## Calculated formation energy, density and minimum direct gap of crystals of space group R3

For 8 crystals of space group R3, the formation energy, density and minimum direct gap were calculated with PBEsol in VASP and are given in the table.

| crystal | formation energy (eV/atom) | density (g/cm³) | minimum direct gap (eV) |
|---|---|---|---|
| Li2WSnO6 | -2.106 | 6.558 | 3.010 |
| Ag6SbPSe6 | -0.062 | 6.538 | 1.071 |
| LaLuScAlO6 | -3.345 | 6.341 | 3.781 |
| Zr3Ge3N8 | -0.751 | 5.735 | 2.328 |
| Y2ScInO6 | -3.145 | 5.498 | 3.943 |
| Li2ZrMoO6 | -2.549 | 4.626 | 2.717 |
| YSc3O6 | -3.580 | 4.240 | 4.321 |
| ScAl2GaS6 | -1.139 | 3.299 | 1.573 |

Minimum direct gap ranges from 1.071 eV for Ag6SbPSe6 to 4.321 eV for YSc3O6. Where the minimum direct gap is larger, the formation energy is mostly lower. Li2WSnO6 and Li2ZrMoO6 do not fit. The minimum direct gap is larger for Li2WSnO6 (3.010 eV against 2.717 eV), while the formation energy of Li2WSnO6 is higher (-2.106 eV/atom against -2.549 eV/atom). Averaged over the 5 crystals that contain oxygen, the minimum direct gap is 3.554 eV. For the remaining crystals it is 1.657 eV.